Crystals of space group P4/mmm compared by maximum zone-centre phonon frequency without LO shift and static permittivity

The maximum zone-centre phonon frequency without LO shift and static permittivity of 7 crystals of space group P4/mmm were calculated with the unnamed code at the r2SCAN level and are collected in the table. Note on the columns: the mean atomic mass is taken from the formula, not calculated.

| crystal | max. phonon at Γ, no LO shift (cm⁻¹) | mean atomic mass (u) | static relative permittivity |
|---|---|---|---|
| ZrHfO4 | 700.0 | 55.62 | 37.31 |
| GaAlN2 | 671.0 | 31.18 | 29.21 |
| BaYSe2F | 423.3 | 80.64 | 26.52 |
| HfSnO4 | 682.0 | 60.20 | 26.51 |
| Mg3ZnO4 | 622.0 | 25.29 | 12.28 |
| K2ICl | 154.0 | 60.14 | 9.70 |
| RbKCl2 | 147.8 | 48.87 | 5.13 |

ZrHfO4 has the highest static permittivity in the table (37.31), and RbKCl2 the lowest static permittivity (5.13). In most cases a crystal with a higher maximum zone-centre phonon frequency without LO shift also has a higher static permittivity. Not every pair fits. HfSnO4 has a maximum zone-centre phonon frequency without LO shift of 682.0 cm⁻¹ and GaAlN2 one of 671.0 cm⁻¹, yet the static permittivity of HfSnO4 (26.51) is lower than that of GaAlN2 (29.21).